This exercise uses 9 point defects in crystals that contain germanium. Their substitution energy and change in volume per atom come from calculations with r2SCAN in the unnamed code.

| crystal | crystal structure | defect | substitution energy (eV) | change in volume (%) |
|---|---|---|---|---|
| MgGeO3 | R-3 | In-doped, cell of 40 atoms | 5.52 | 3.5 |
| Cu2GeO4 | I4_1/amd | S-doped, cell of 28 atoms | 2.71 | 6.2 |
| Si3Ge2SnC2 | P3m1 | Sb-doped, cell of 32 atoms | 1.45 | 0.7 |
| SiGe3O8 | C2/m | Al-doped, cell of 48 atoms | 0.96 | 1.0 |
| Sr2Ni2SiGe | Pmm2 | Al-doped, cell of 24 atoms | 0.90 | 0.7 |
| Nb3Ge | Pm-3n | W-doped, cell of 32 atoms | 0.42 | -0.6 |
| BeCdGe2As4 | I-4 | In-doped, cell of 40 atoms | 0.33 | 0.9 |
| ZnGeN2 | P3m1 | Fe-doped, cell of 36 atoms | 0.28 | -0.3 |
| GeSe2 | I-42d | In-doped, cell of 48 atoms | 0.26 | -0.1 |

As a rule, the change in volume per atom is larger in the crystals whose substitution energy is higher. The rule is not strict. Not every pair follows the trend. Take W-doped Nb3Ge and In-doped GeSe2, with a substitution energy of 0.42 eV and 0.26 eV. The change in volume per atom values are -0.6 % and -0.1 %. So the change in volume per atom of W-doped Nb3Ge is smaller, against the trend.

Take the 3 crystals that contain oxygen. Their substitution energy is 3.06 eV on average. The remaining crystals average 0.61 eV. In-doped MgGeO3 has the highest substitution energy in the table, 5.52 eV. The lowest substitution energy belongs to In-doped GeSe2, with 0.26 eV.